**Table of crystals of three elements with their computed band gap and effective hole mass**

The table below lists 18 crystals of three elements with their band gap and effective hole mass. All of these values come from PBEsol calculations run in GPAW 26.7.0. One thing to keep in mind is that the structures were relaxed with PBE before these calculations were done.

| crystal | band gap (eV) | hole mass (mₑ) |
|---|---|---|
| CdPbF4 (P4/mmm) | 2.772 | 2.337 |
| Si2N2O (Cmc2_1) | 4.849 | 2.258 |
| Na2SeO (P31m) | 0.510 | 2.131 |
| HfMoO5 (Pm) | 0.550 | 2.012 |
| HfAg4S4 (I-42m) | 0.922 | 1.947 |
| YAlN2 (P3m1) | 1.659 | 1.889 |
| ZrHf3O8 (P-43m) | 4.121 | 1.730 |
| PbBrF (P4/nmm) | 2.514 | 1.271 |
| Sc2ZnO4 (spinel) | 2.897 | 0.938 |
| YAlO3 (R-3c) | 4.985 | 0.933 |
| ScAlO3 (R3m) | 3.921 | 0.865 |
| AgBS2 (I-42d) | 1.913 | 0.804 |
| Li2HCl (P4/mbm) | 2.602 | 0.702 |
| NaLiSe (half-Heusler) | 2.394 | 0.682 |
| LiMgP (P4/nmm) | 1.482 | 0.555 |
| ScInN2 (P4/nmm) | 0.461 | 0.495 |
| GaAlN2 (P-4m2) | 2.687 | 0.489 |
| SiSnC2 (P-4m2) | 1.021 | 0.362 |

The effective hole mass is largest for CdPbF4 (2.337 mₑ) and smallest for SiSnC2 (0.362 mₑ). In this table there is no clear connection between the band gap and the effective hole mass. Keep in mind that PBEsol usually gives band gaps smaller than measured.